For 14 crystals of space group I-43d, the table gives the density and volume per atom as calculated with PBE in the unnamed plane-wave code. The formula gives the mean atomic mass directly, independent of the calculations.

| crystal | mean atomic mass (u) | density (g/cm³) | volume per atom (Å³) |
|---|---|---|---|
| Si3N4 | 20.04 | 3.4 | 9.76 |
| SiC | 20.05 | 3.2 | 10.33 |
| Ta4H3 | 103.83 | 15.0 | 11.49 |
| GaH | 35.37 | 4.8 | 12.28 |
| Mo3Si4 | 57.17 | 6.4 | 14.73 |
| B3As4 | 47.45 | 5.1 | 15.54 |
| Ta4Ge3 | 134.53 | 13.0 | 17.23 |
| Si3P4 | 29.74 | 2.6 | 18.87 |
| Ga | 69.72 | 6.1 | 18.95 |
| Sc4As3 | 57.80 | 4.9 | 19.54 |
| Ge3P4 | 48.83 | 3.9 | 20.84 |
| BeTe | 68.31 | 5.1 | 22.38 |
| Sn4Se3 | 101.68 | 6.3 | 26.82 |
| Na | 22.99 | 1.0 | 37.02 |

Crystals with a higher mean atomic mass mostly have a higher density as well. Si3P4 and Si3N4 break the tendency. The mean atomic mass is higher for Si3P4 (29.74 u, against 20.04 u), while the density is lower for Si3P4 (2.6 g/cm³, against 3.4 g/cm³). The volume per atom explains the result. For Si3P4 it is 18.87 Å³, for Si3N4 only 9.76 Å³. Since density is the mean atomic mass divided by this volume, Si3P4 ends up less dense even though its atoms weigh more. Ta4H3 has the highest density in the table, 15.0 g/cm³, and Na has the lowest density, 1.0 g/cm³.

PBE usually gives volumes slightly larger than measured ones, and so densities that are slightly too low.